**Effective hole mass, mean nearest-neighbour distance and minimum direct gap of crystals of four elements**

We used VASP 6.6.1 with r2SCAN to calculate the effective hole mass, mean nearest-neighbour distance and minimum direct gap of 8 crystals of four elements. The table shows the values. The mean atomic mass needs no calculation. It follows from the formula.

<table>
<tr><th>crystal</th><th>hole mass (mₑ)</th><th>mean nearest-neighbour distance (Å)</th><th>minimum direct gap (eV)</th><th>mean atomic mass (u)</th></tr>
<tr><td>CsCaIBr2 (P4/mmm)</td><td>1.20</td><td>3.145</td><td>5.02</td><td>92</td></tr>
<tr><td>ScAl2InSe6 (Cm)</td><td>1.11</td><td>2.501</td><td>1.48</td><td>69</td></tr>
<tr><td>LuScAl2Se6 (P2_1/c)</td><td>0.45</td><td>2.497</td><td>1.03</td><td>75</td></tr>
<tr><td>MgZnSi2As4 (I-4)</td><td>0.22</td><td>2.403</td><td>1.49</td><td>56</td></tr>
<tr><td>CaZn6CdS8 (P-42m)</td><td>0.56</td><td>2.386</td><td>2.46</td><td>50</td></tr>
<tr><td>NaCa4AsO3 (P-6m2)</td><td>2.49</td><td>2.361</td><td>1.39</td><td>34</td></tr>
<tr><td>LuScIn2O6 (I-42m)</td><td>0.79</td><td>2.120</td><td>2.30</td><td>55</td></tr>
<tr><td>NaScHf2O6 (Amm2)</td><td>1.74</td><td>2.033</td><td>4.12</td><td>52</td></tr>
</table>

There is a tendency for the mean atomic mass to increase with the mean nearest-neighbour distance. An exception is CaZn6CdS8. Its mean nearest-neighbour distance is larger than that of LuScIn2O6 (2.386 Å against 2.120 Å), but its mean atomic mass is lower: 50 u against 55 u. At 3.145 Å, the mean nearest-neighbour distance of CsCaIBr2 is the largest in the set. The mean nearest-neighbour distance of NaScHf2O6 is the smallest, at 2.033 Å.